This table covers 11 point defects in crystals that contain sulfur. Their maximum gap near the Fermi level and maximum atomic spin moment come from HSE06 calculations run in the unnamed plane-wave code. Before these calculations, all structures had been relaxed with r2SCAN.

| crystal | crystal structure | defect | max. gap near the Fermi level (eV) | max. spin moment of an atom (μB) |
|---|---|---|---|---|
| GeS2 | Fdd2 | In-doped, cell of 36 atoms | 3.2 | 0.13 |
| ZnS | P6_3mc | Zr-doped, cell of 32 atoms | 2.6 | 1.03 |
| VS2O8 | R3 | N-doped, cell of 33 atoms | 2.6 | 0.82 |
| MnS | I-4m2 | Ga-doped, cell of 32 atoms | 2.5 | 4.25 |
| Zn4SeS3 | P-43m | In-doped, cell of 32 atoms | 1.8 | 0.18 |
| YS2 | C2/m | Zr-doped, cell of 24 atoms | 1.8 | 0.54 |
| Na3SbSeS3 | R3m | Mo-doped, cell of 32 atoms | 1.6 | 0.63 |
| RuS2 | Pnnm | Mn-doped, cell of 24 atoms | 1.5 | 1.15 |
| InS | Pnnm | Mn-doped, cell of 32 atoms | 1.1 | 4.27 |
| In5AgSe4S4 | P-42m | N-doped, cell of 28 atoms | 1.1 | 0.75 |
| Sc2S3 | Fddd | Bi-doped, cell of 40 atoms | 0.4 | 0.35 |

Sorting by the maximum atomic spin moment leaves the maximum gap near the Fermi level without a clear pattern. Ga-doped MnS and Mn-doped InS match closely in maximum atomic spin moment (4.25 μB, 4.27 μB) yet not in maximum gap near the Fermi level (2.5 eV, 1.1 eV).